Table: mean nearest-neighbour distance and band gap for single layers

The table below gives the mean nearest-neighbour distance and band gap of 15 single layers, all calculated with PBEsol in VASP 6.6.1.

```
crystal      mean nearest-neighbour distance (Å)  band gap (eV)
Sn2TeSeS2                                 2.6561          0.000
MnICl                                     2.6493          0.886
GeSnTeSe3                                 2.6438          0.000
TaAlTe2Se2                                2.6103          0.000
Nb2Te3S                                   2.5986          0.000
Al6Te5Se                                  2.5751          1.656
Ge3SnSe4                                  2.5492          0.957
TiWTe3S                                   2.5464          0.000
VGe2As                                    2.4791          0.000
Zr2W2TeSeS6                               2.4734          0.000
W2SnSe2S4                                 2.4527          0.320
Ta2PdS6                                   2.3914          0.000
Ni2TeSe                                   2.3366          0.000
LuNbS6                                    2.3031          0.000
ZrTiSeS2O3                                1.9812          0.446
```

The mean nearest-neighbour distance ranges from 1.9812 Å for ZrTiSeS2O3 to 2.6561 Å for Sn2TeSeS2. Across these crystals, the mean nearest-neighbour distance says little about the band gap.